# Maximum zone-centre phonon frequency without LO shift, mean nearest-neighbour distance, minimum optical phonon frequency and formation energy in a set of crystals of three elements

We calculated the maximum zone-centre phonon frequency without LO shift, mean nearest-neighbour distance, minimum optical phonon frequency and formation energy of 8 crystals of three elements with PBEsol in VASP, and the table collects the results.

| crystal | structure | max. phonon at Γ, no LO shift (cm⁻¹) | mean nearest-neighbour distance (Å) | min. optical phonon at Γ (cm⁻¹) | formation energy (eV/atom) |
|---|---|---|---|---|---|
| AlCo3C | Pm-3m | 685.20 | 1.9922 | 188.24 | -0.2998 |
| MgHfO3 | P4mm | 654.50 | 2.0098 | 68.62 | -2.9634 |
| In3AgO2 | R-3m | 477.58 | 2.1327 | -81.29 | -0.3151 |
| Cr2WSi6 | C222 | 476.97 | 2.4629 | 172.14 | -0.4224 |
| LaAlGe | I4_1md | 358.07 | 2.7254 | 72.53 | -0.7429 |
| NiCuSi | half-Heusler | 322.11 | 2.3257 | 230.40 | -0.1371 |
| HfAlPd | half-Heusler | 246.80 | 2.6578 | 168.19 | -0.5010 |
| GaIn5As6 | P-4m2 | 238.72 | 2.5974 | 40.28 | -0.2019 |

The mean nearest-neighbour distance ranges from 1.9922 Å for AlCo3C to 2.7254 Å for LaAlGe. Crystals with a higher maximum zone-centre phonon frequency without LO shift mostly have a smaller mean nearest-neighbour distance. For LaAlGe and GaIn5As6, the maximum zone-centre phonon frequency without LO shift is 358.07 cm⁻¹ and 238.72 cm⁻¹, and the mean nearest-neighbour distance is 2.7254 Å and 2.5974 Å. Here the crystal with the higher maximum zone-centre phonon frequency without LO shift has the larger mean nearest-neighbour distance, against the tendency.

Read the negative entries in the frequency table as imaginary frequencies. They mean the structure is not stable in the form shown.